The mean nearest-neighbour distance and surface energy of 20 films with (110) faces are given in the table below. None of these values is measured: each was calculated with PET-OMAD-S+D3(BJ) in UPET.

```
crystal       crystal structure    film  mean nearest-neighbour distance (Å)  surface energy (J/m²)
MgCdTe2(110)              I-42d   4.6 Å                                2.725                    0.5
CdTe(110)           zinc blende  11.5 Å                                2.754                    0.5
BP(110)             zinc blende   6.4 Å                                1.897                    2.7
GaAs(110)           zinc blende  12.1 Å                                2.421                    0.9
MgO(110)              rock salt   4.5 Å                                2.054                    3.0
AgCl(110)             rock salt  15.4 Å                                2.636                    0.7
NaLiCl2(110)             P4/mmm   5.4 Å                                2.510                    0.3
SnO2(110)                rutile  16.8 Å                                2.032                    1.5
Cd2SeS(110)               I-42d   4.2 Å                                2.477                    0.5
AlSb(110)           zinc blende   6.5 Å                                2.642                    0.9
ZnBeTe2(110)              I-42d  10.3 Å                                2.430                    0.7
BaTe(110)             rock salt  14.7 Å                                3.361                    0.7
HfO2(110)                Pca2_1  10.9 Å                                2.028                    2.1
InAs(110)           zinc blende   8.6 Å                                2.610                    0.8
TiSiO4(110)                Imm2   4.9 Å                                1.658                    1.3
Mg3ZnO4(110)             P4/mmm  10.7 Å                                2.086                    1.4
ScInN2(110)              P4/mmm  11.3 Å                                2.223                    1.6
NbP(110)                 I4_1md   4.7 Å                                2.487                    3.1
AgGaS2(110)               I-42d   8.0 Å                                2.285                    0.7
CuInS2(110)               I-42d   7.8 Å                                2.271                    0.8
```

The data suggest that the mean nearest-neighbour distance tends to decrease as the surface energy increases, even if not every crystal follows this. One exception concerns NbP(110) and TiSiO4(110). The surface energy is higher for NbP(110) (3.1 J/m²) than for TiSiO4(110) (1.3 J/m²), while the mean nearest-neighbour distance of NbP(110), at 2.487 Å, is larger than that of TiSiO4(110), at 1.658 Å. The mean nearest-neighbour distance ranges from 1.658 Å for TiSiO4(110) up to 3.361 Å for BaTe(110).